We calculated the longitudinal speed of sound, density and volume per atom of 17 crystals of three elements with r2SCAN+D3(BJ)-ATM. The calculations were run in the unnamed code, and the results are collected in the table below.

```
crystal,longitudinal speed of sound (km/s),density (g/cm³),volume per atom (Å³)
SnSiO4 (F-43m),7.538,2.634,22.1
GaAlAs2 (P-4m2),5.526,4.534,22.6
TiAl2Ag (P4/mmm),5.982,5.470,15.9
In2SeS (Pmn2_1),3.185,5.543,25.5
AlIn2N3 (Cm),6.555,6.091,13.6
HfSi3O8 (P2/m),9.306,6.096,8.9
La3Te2S (I4/mmm),4.059,6.271,31.1
Zn2SnO4 (spinel),6.193,6.498,11.4
In4SbN3 (P-43m),4.532,6.660,19.4
GaIn2N3 (Cm),6.094,6.761,14.0
Au2BrF (I4_1md),1.870,9.220,22.2
LiAuO (I4/mmm),3.558,9.242,13.2
LaGaAu (P6_3/mmc),3.738,9.568,23.5
TaNbN2 (P-6m2),7.444,11.860,10.6
Hf3TiN4 (Cmmm),6.539,11.984,11.1
ZrHf3N4 (Cmmm),6.408,12.170,11.6
Hf3MoN4 (Cmmm),6.373,12.730,11.2
```

As a rule, crystals with a larger volume per atom have a lower longitudinal speed of sound, though the tendency is not strict. One exception is SnSiO4. Its volume per atom is larger than that of Zn2SnO4 (22.1 Å³ against 11.4 Å³), yet its longitudinal speed of sound is higher (7.538 km/s against 6.193 km/s). The 3 crystals that contain gold have a mean longitudinal speed of sound of 3.055 km/s. For the others the mean is 6.124 km/s. The highest longitudinal speed of sound in the table belongs to HfSi3O8 (9.306 km/s). The lowest longitudinal speed of sound belongs to Au2BrF (1.870 km/s).